**Crystals of space group P-3m1 that contain nitrogen and their calculated lattice parameter a, formation energy and density of states near the Fermi level**

For 12 crystals of space group P-3m1 that contain nitrogen, the following table gives the lattice parameter a, formation energy and density of states near the Fermi level as calculated with r2SCAN in the unnamed code.

```
crystal,a (Å),formation energy (eV/atom),DOS within 0.2 eV of the Fermi level (states/eV per atom)
Zr3CN2,3.278,-1.6879,0.3
Hf3CN2,3.233,-1.6858,0.2
MnAg2N2,2.939,0.1960,0.2
ZrHf2C2N,3.273,-1.4345,0.2
Ti3CN2,3.016,-1.6724,0.4
ZrRuN2,3.107,-0.5155,0.6
Zr2NbCN2,3.237,-1.4007,0.3
TaMo3N4,2.858,-0.6312,0.3
VMo3N4,2.831,-0.6933,0.4
HfV2N3,3.049,-1.3346,0.7
Hf2TiN3,3.151,-1.8859,0.3
ZrWN2,2.938,-0.8637,0.3
```

Where the lattice parameter a is larger, the formation energy is mostly lower. An exception is MnAg2N2: its lattice parameter a of 2.939 Å is larger than that of VMo3N4 (2.831 Å), while its formation energy of 0.1960 eV/atom is higher than that of VMo3N4 (-0.6933 eV/atom).